## Volume per atom and density of crystals that contain strontium

Take 16 crystals that contain strontium. Their volume per atom and density, as listed below, were obtained from GAM calculations in VASP. The mean atomic mass is given by the composition. The calculations do not produce it.

```
crystal    structure  volume per atom (Å³)  density (g/cm³)  mean atomic mass (u)
SrPtAs      P6_3/mmc                  25.0              7.9                   119
Sr2Au2AsP      P-6m2                  25.4              7.4                   113
SrCa2Te3       P-3m1                  36.2              4.2                    92
SrRhAs      P6_3/mmc                  24.2              6.1                    88
SrMnSn        P4/nmm                  29.7              4.9                    87
SrCa2Se3       P-3m1                  29.1              3.8                    67
SrCa2SbN      P4/mmm                  25.9              3.9                    61
Sr2NiCuP2      P-6m2                  20.7              4.8                    60
Sr2PdO3         Immm                  16.0              5.7                    55
SrCa2S3        P-3m1                  25.2              2.9                    44
SrRu2O6        P-31m                  14.2              5.0                    43
SrCa2PN       P4/mmm                  23.4              3.0                    43
Sr2NbAlO6     P4/mmm                  12.3              5.3                    39
SrHF          P4/nmm                  17.1              3.5                    36
SrMg2O3         Immm                  12.7              4.0                    31
SrB2C2        I4/mcm                  12.0              3.7                    27
```

Now compare the volume per atom with the mean atomic mass. Crystals whose volume per atom is larger mostly have a higher mean atomic mass too. This is a tendency, not a strict rule. Compare SrMnSn with SrPtAs. The volume per atom is 29.7 Å³ for SrMnSn and 25.0 Å³ for SrPtAs. The mean atomic mass is 87 u for SrMnSn and 119 u for SrPtAs. So here the trend breaks, since the mean atomic mass of SrMnSn is lower. Take this series: SrCa2S3 25.2 Å³, SrCa2Se3 29.1 Å³, SrCa2Te3 36.2 Å³. One element steps down its group. With each step the volume per atom increases.

Calculations like these do not tell us whether all of these crystals can be made. Some of them exist only on paper.